We calculated the density, mean nearest-neighbour distance and band gap of 8 crystals of two elements with PBEsol+D3, using GPAW 26.7.0, and list them in the following table. The mean atomic mass was obtained from the formula of each crystal, not calculated.

| crystal | density (g/cm³) | mean nearest-neighbour distance (Å) | band gap (eV) | mean atomic mass (u) |
|---|---|---|---|---|
| Li3As (P6_3/mmc) | 2.6 | 2.498 | 0.49 | 24 |
| AlP (zinc blende) | 2.4 | 2.360 | 1.43 | 29 |
| CaCl2 (Pnnm) | 2.3 | 2.700 | 5.36 | 37 |
| AlAs (rock salt) | 4.7 | 2.612 | 0.00 | 51 |
| Li3Bi (P6_3/mmc) | 4.8 | 2.702 | 0.29 | 57 |
| Bi2S3 (R-3m) | 7.0 | 2.761 | 0.31 | 103 |
| HgS (zinc blende) | 7.8 | 2.524 | 0.00 | 116 |
| InSb (wurtzite) | 5.8 | 2.795 | 0.00 | 118 |

Of all entries, HgS has the highest density, at 7.8 g/cm³, and CaCl2 the lowest density, at 2.3 g/cm³. Crystals with a higher density tend to have a higher mean atomic mass as well. The trend does not hold for Li3As and CaCl2, among others: Li3As has the higher density of the two (2.6 g/cm³ against 2.3 g/cm³) but a lower mean atomic mass (24 u against 37 u). The atoms in CaCl2 take up more room than those in Li3As, at 26.275 Å³ per atom against 15.242 Å³. That is why CaCl2 is the less dense crystal despite its heavier atoms.